For this exercise we took 13 crystals of space group Pmmm and calculated their Poisson's ratio, volume per atom and density with MACE-MPA-0, using MACE. The results are in the table.

| crystal | Poisson's ratio | volume per atom (Å³) | density (g/cm³) |
|---|---|---|---|
| Na3InO2 | 0.2214 | 17.8 | 3.4 |
| Zr2Al12WMo | 0.2387 | 15.8 | 5.1 |
| SiGeSn2O8 | 0.2781 | 10.8 | 6.0 |
| MnFe2Ni7Ru2 | 0.2802 | 11.8 | 9.1 |
| CoNiPtRu | 0.2933 | 13.0 | 13.2 |
| FeCoPt2 | 0.3063 | 13.8 | 15.2 |
| Ni3Pd | 0.3199 | 12.1 | 9.7 |
| Hf3WO8 | 0.3209 | 10.8 | 10.8 |
| Ni5Cu4Pd3Sn4 | 0.3338 | 14.3 | 9.7 |
| Ta3W5 | 0.3407 | 16.8 | 18.1 |
| ZrTiSi2 | 0.3433 | 16.5 | 4.9 |
| Fe2CoNi | 0.3461 | 11.5 | 8.3 |
| AlFePdRh | 0.3883 | 14.0 | 8.7 |

In this set of crystals, the density told us little about the volume per atom. We saw no clear pattern between them. The density of a crystal is its mean atomic mass over its volume per atom. We took the mass in u and the volume in Å³, then multiplied the quotient by 1.6605 to express the density in g/cm³.